The table below lists the mean nearest-neighbour distance and formation energy of 10 crystals of space group R-3m, all calculated with PBEsol in VASP 6.6.1.

| crystal | mean nearest-neighbour distance (Å) | formation energy (eV/atom) |
|---|---|---|
| ZnNiO2 | 2.095 | −0.99 |
| Zn2PdPtO4 | 1.944 | −0.83 |
| PtSn3Se2S6 | 2.486 | −0.42 |
| Mg6Sb3As | 2.732 | −0.29 |
| Cs3RbO2 | 2.780 | −1.06 |
| Cd4SnSe3S2 | 2.775 | −0.49 |
| Fe2Co3Ni3 | 2.371 | 0.08 |
| AuPd4 | 2.741 | −0.01 |
| Ta7Co6 | 2.527 | −0.28 |
| Cu2AgSn | 2.651 | 0.08 |

In this set, the mean nearest-neighbour distance does not follow the formation energy in any recognisable way. If we separate out the 3 crystals that contain oxygen, their mean formation energy is −0.96 eV/atom, against −0.19 eV/atom for the rest.